The table below lists the formation energy and elastic constant C12 of 10 crystals that contain indium, calculated with PBEsol in ABINIT.

```
crystal               formation energy (eV/atom)  C12 (GPa)
InBSbP (R3m)                                0.12         41
In2BP3 (I-4m2)                              0.06         40
In6SbP5 (P3m1)                             -0.14         46
In2Pd (antifluorite)                       -0.40         74
ScInN2 (P-4m2)                             -0.87         76
ScInN2 (P4/mmm)                            -0.91         82
ScInN2 (P3m1)                              -0.92        129
YScInN3 (I4mm)                             -1.23         75
YScInN3 (P3m1)                             -1.25        112
AlInO3 (R3c)                               -2.32        155
```

As a rule, the crystals whose formation energy is higher are those whose elastic constant C12 is lower. The tendency is not without exceptions. The tendency does not hold for ScInN2 (P4/mmm) and YScInN3 (I4mm): with -0.91 eV/atom the formation energy of ScInN2 (P4/mmm) is higher than the -1.23 eV/atom of YScInN3 (I4mm), while the elastic constant C12 of ScInN2 (P4/mmm), 82 GPa, is higher than that of YScInN3 (I4mm), 75 GPa. Among the crystals in the table, 3 contain phosphorus. Their mean elastic constant C12 is 42 GPa, while that of the rest is 100 GPa. At the two ends of the range in elastic constant C12 are In2BP3, with 40 GPa, and AlInO3, with 155 GPa.